Calculated shortest interatomic distance and volume per atom for crystals of space group Pnma

Below are the shortest interatomic distance and volume per atom for 10 crystals of space group Pnma, calculated with PBE as implemented in the unnamed plane-wave code.

| crystal | shortest distance (Å) | volume per atom (Å³) |
|---|---|---|
| ZrGe | 2.671 | 19.0 |
| HfSi | 2.474 | 17.2 |
| PtGe | 2.508 | 16.9 |
| Rh2Ge | 2.495 | 14.2 |
| NiGe | 2.354 | 13.7 |
| GaN | 1.901 | 13.5 |
| NiSi | 2.287 | 12.2 |
| SiC | 1.840 | 12.0 |
| Ni2Si | 2.310 | 11.1 |
| Co2Si | 2.291 | 10.6 |

There is a general tendency for the volume per atom to be larger where the shortest interatomic distance is larger, with some exceptions. The trend breaks for Ni2Si relative to GaN, where a larger shortest interatomic distance (2.310 Å rather than 1.901 Å) comes with a volume per atom that is smaller, namely 11.1 Å³ rather than 13.5 Å³. Averaged over the 4 entries that contain germanium, the shortest interatomic distance is 2.507 Å, while the remaining crystals average 2.184 Å.

The volumes from PBE are generally a little larger than measured ones, and the densities correspondingly a little too low.